**Crystals that contain tungsten: Fermi velocity and density of states near the Fermi level**

The data set contains 12 crystals that contain tungsten. For each, the Fermi velocity and density of states near the Fermi level were calculated with PBEsol, using SIESTA 5.4.2. The geometries used here were obtained from an earlier relaxation with PBE.

| crystal | structure | mean Fermi velocity (×10⁵ m/s) | DOS within 0.2 eV of the Fermi level (states/eV per atom) |
|---|---|---|---|
| TaW | R-3m | 4.813 | 1.13 |
| TiAlWMo | F-43m | 2.413 | 1.06 |
| TaW | Cmmm | 6.410 | 0.75 |
| AlWN2 | P3m1 | 2.413 | 0.68 |
| Nb2WMo | Cmm2 | 6.175 | 0.65 |
| NbW | Cmme | 5.976 | 0.64 |
| HfWSi2 | P4/mmm | 3.884 | 0.62 |
| WMo | Cmmm | 7.610 | 0.54 |
| NbWMo2 | Cmm2 | 6.906 | 0.48 |
| WSiC2 | R3m | 3.408 | 0.40 |
| TiWC2 | R-3m | 5.865 | 0.32 |
| WSiGe | I4mm | 4.829 | 0.18 |

Of the crystals listed, TaW (R-3m) has the highest density of states near the Fermi level (1.13 states/eV per atom) and WSiGe the lowest (0.18 states/eV per atom). Within the present data, the Fermi velocity gives little indication of the density of states near the Fermi level. A similar Fermi velocity does not imply a similar density of states near the Fermi level: TaW (R-3m) (4.813 ×10⁵ m/s, 1.13 states/eV per atom) and WSiGe (4.829 ×10⁵ m/s, 0.18 states/eV per atom) are an example. The mean density of states near the Fermi level is 0.40 states/eV per atom for the 3 crystals that contain silicon and 0.69 states/eV per atom for the rest of the table.